Selected crystals that contain arsenic: calculated density, formation energy and minimum optical phonon frequency

For each of 10 crystals that contain arsenic, the table gives the density, formation energy and minimum optical phonon frequency as calculated with PBE+D3(BJ) in CP2K.

| crystal | density (g/cm³) | formation energy (eV/atom) | min. optical phonon at Γ (cm⁻¹) |
|---|---|---|---|
| NaHgAs (P4/nmm) | 7.11 | -0.21 | -38 |
| Al2GaSbAs2 (Imm2) | 4.42 | -0.26 | -34 |
| Al2InSbAs2 (Imm2) | 4.61 | -0.22 | 48 |
| In4As3P (P-43m) | 5.28 | -0.18 | 40 |
| Al3InSbAs3 (Ima2) | 4.38 | -0.26 | 43 |
| ZnInAs (half-Heusler) | 6.00 | 0.15 | 107 |
| AlSb2As3 (I-4m2) | 4.86 | 0.16 | -26 |
| Al4As3P (I-42m) | 3.41 | -0.48 | 101 |
| GaIn2AsN2 (Imm2) | 6.23 | -0.08 | 78 |
| AlIn2As3 (P3m1) | 5.00 | -0.24 | 32 |

Of the crystals listed, NaHgAs has the highest density (7.11 g/cm³) and Al4As3P the lowest (3.41 g/cm³). The table shows a broad positive relation between density and formation energy: a higher density usually accompanies a higher formation energy. An exception is NaHgAs: its density is higher than that of AlSb2As3 (7.11 g/cm³ against 4.86 g/cm³), yet its formation energy is lower (-0.21 eV/atom against 0.16 eV/atom). Averaged over the 6 crystals that contain aluminium, the density is 4.45 g/cm³. The average over the others is 6.16 g/cm³.

Negative entries in the phonon frequency table are to be read as imaginary frequencies, and a structure that shows one is not stable in the given form.